For 10 crystals of space group I4/mmm that contain oxygen, the band gaps were calculated with LAK in VASP 6.6.1 and are given in the table. Structures relaxed beforehand with PBE were used. The mean atomic mass is not a calculated result but follows from the formula.

```
crystal        band gap (eV)  mean atomic mass (u)
Lu4Sb2O                 0.00                   137
Sr4As2O                 1.71                    74
Y2TeO2                  1.45                    67
Ba2SnO4                 3.36                    65
Sr4P2O                  1.75                    61
Sr2RhO4                 0.00                    49
Sr2MoO4                 0.00                    48
Sr3Mo2O7                0.00                    47
Sr4ZrHfTi2O12           2.94                    45
Sr3V2O7                 0.00                    40
```

For these crystals, the mean atomic mass shows no clear dependence on the band gap.